### Computed elastic constant C33, volume per atom and Young's modulus of crystals that contain iridium

The elastic constant C33, volume per atom and Young's modulus shown here for 10 crystals that contain iridium were obtained by calculation, with PET-MAD-S 1.6 as the method and UPET as the program. The mean atomic mass comes straight from the formula and is not an outcome of the calculations.

\begin{tabular}{lrrrrr}
\hline
crystal & structure & mean atomic mass (u) & C33 (GPa) & volume per atom (Å³) & Young's modulus (GPa) \\
\hline
Y4Zn2CuIr & R-3m & 92.8 & 128.8 & 21.3 & 91 \\
Sc4Zn2CuIr & R-3m & 70.8 & 168.1 & 17.5 & 117 \\
AgAu3PtIr & P4mm & 181.0 & 172.3 & 16.6 & 92 \\
Au3PtIr2 & P4mm & 195.1 & 211.4 & 16.1 & 131 \\
Al6CuIr & P-6m2 & 52.2 & 220.6 & 15.3 & 47 \\
ScIrAs & P-62m & 104.0 & 241.3 & 16.4 & 171 \\
CuIr & WC type & 127.9 & 305.6 & 13.2 & 245 \\
NbIrRu2 & P4/mmm & 121.8 & 336.4 & 14.6 & 331 \\
GaIr2Sb & P-6m2 & 144.0 & 383.4 & 17.9 & 153 \\
IrWO6 & P4/mmm & 59.0 & 568.0 & 13.4 & 301 \\
\hline
\end{tabular}

No crystal in the table exceeds IrWO6 in elastic constant C33, which reaches 568.0 GPa there, and none falls below Y4Zn2CuIr, at 128.8 GPa. On the whole, crystals with a higher Young's modulus also have a higher elastic constant C33, though the pattern is not without exceptions. One exception is Sc4Zn2CuIr compared with Al6CuIr. Although the Young's modulus of Sc4Zn2CuIr is higher, at 117 GPa against 47 GPa, its elastic constant C33 of 168.1 GPa is lower than the 220.6 GPa of Al6CuIr. Among the crystals, 4 contain copper. Their mean elastic constant C33 is 205.8 GPa, whereas that of the others is 318.8 GPa. These results say nothing about whether every crystal here can be made, and some of them exist only on paper.